## Crystals that contain tungsten, densities of states near the Fermi level

Listed below are the densities of states near the Fermi level of 12 crystals that contain tungsten, as calculated with r2SCAN in VASP. Before these calculations, all structures were relaxed with PBEsol. The mean atomic mass in the table is not a calculated result. It follows directly from the formula.

| crystal | structure | mean atomic mass (u) | DOS within 0.2 eV of the Fermi level (states/eV per atom) |
|---|---|---|---|
| TiRh2W | P4/mmm | 109.4 | 0.783 |
| WTeS6 | P4/mmm | 63.0 | 0.681 |
| HfWO4 | P4/mmm | 71.1 | 0.646 |
| WMo2N | P6_3/mmc | 97.4 | 0.616 |
| WMoN | I4_1md | 97.9 | 0.601 |
| TaIr2W | P4/mmm | 187.3 | 0.583 |
| ZrWSi2 | Pmmm | 82.8 | 0.518 |
| GaW3N | Pm-3m | 127.0 | 0.474 |
| CrW3CN3 | P3m1 | 82.2 | 0.465 |
| W3Mo | P2/m | 161.9 | 0.429 |
| WMoC | I-4m2 | 97.3 | 0.379 |
| TaWMo2C4 | P-6m2 | 75.6 | 0.290 |

The density of states near the Fermi level is highest for TiRh2W (0.783 states/eV per atom) and lowest for TaWMo2C4 (0.290 states/eV per atom). There is no clear connection between the density of states near the Fermi level and the mean atomic mass of these crystals. Averaged over the 3 crystals that contain carbon, the density of states near the Fermi level is 0.378 states/eV per atom. For the remaining crystals the mean is 0.592 states/eV per atom.